Table of volume per atom and density of states near the Fermi level for crystals that contain zirconium

The table lists the volume per atom and density of states near the Fermi level of 9 crystals that contain zirconium, as calculated with PBE+D3(BJ) in GPAW 26.7.0. The mean atomic mass was obtained from the formula, not from the calculations.

```
crystal,volume per atom (Å³),mean atomic mass (u),DOS within 0.2 eV of the Fermi level (states/eV per atom)
ZrHfTaS6 (Cm),20.441,71,0.31
ZrGeSeS3 (P3m1),21.154,57,0.11
ZrPbPBr (Pmn2_1),24.589,102,0.42
Zr2TeSe2S (P3m1),24.589,83,0.44
ZrHf2Te2Se4 (C2/m),25.928,113,0.17
ZrTiTe4 (P-3m1),26.501,108,0.41
ZrHfTe2Se2 (C2/m),26.635,114,0.19
Zr2Te3Se (P3m1),27.879,107,0.30
ZrSnAs2I2 (P2/m),29.562,102,0.57
```

No clear relation between the density of states near the Fermi level and the volume per atom is seen in this table. The mean density of states near the Fermi level is 0.24 states/eV per atom for the 5 crystals that contain selenium and 0.43 states/eV per atom for all others. Of the listed crystals, ZrSnAs2I2 has the highest density of states near the Fermi level, at 0.57 states/eV per atom, and ZrGeSeS3 the lowest, at 0.11 states/eV per atom. Calculations of this kind leave open whether all of these crystals can be made, and some of them exist only on paper.